Band gap and surface energy of films that contain zirconium from calculation

Using GPAW with local orbitals, we computed the band gap and surface energy of 8 films that contain zirconium at the PBE level. The results are listed in the table.

| crystal | crystal structure | film | band gap (eV) | surface energy (J/m²) |
|---|---|---|---|---|
| ZrC(110) | rock salt | 6.7 Å | 0.000 | 3.216 |
| ZrSnO4(001) | I4_1/amd | 6.9 Å | 0.000 | 1.815 |
| Zr2CuOs(110) | P4/mmm | 4.6 Å | 0.000 | 1.674 |
| ZrHfN2(110) | P4/mmm | 6.8 Å | 0.000 | 1.550 |
| ZrO2(100) | P4_2/nmc | 7.2 Å | 3.339 | 1.123 |
| ZrSiO4(001) | I4_1/a | 8.0 Å | 3.809 | 1.039 |
| ZrHfO4(010) | Pmmn | 3.6 Å | 3.560 | 0.996 |
| ZrTiO4(100) | I-4m2 | 7.8 Å | 2.810 | 0.634 |

The 5 crystals that contain oxygen have a mean band gap of 2.704 eV, compared with 0.000 eV for the remaining crystals. The band gap and the surface energy are inversely correlated: where the band gap is larger, the surface energy is usually lower. This trend is not without exceptions. ZrSiO4(001) has a larger band gap than ZrTiO4(100) (3.809 eV against 2.810 eV), yet its surface energy is higher (1.039 J/m² against 0.634 J/m²).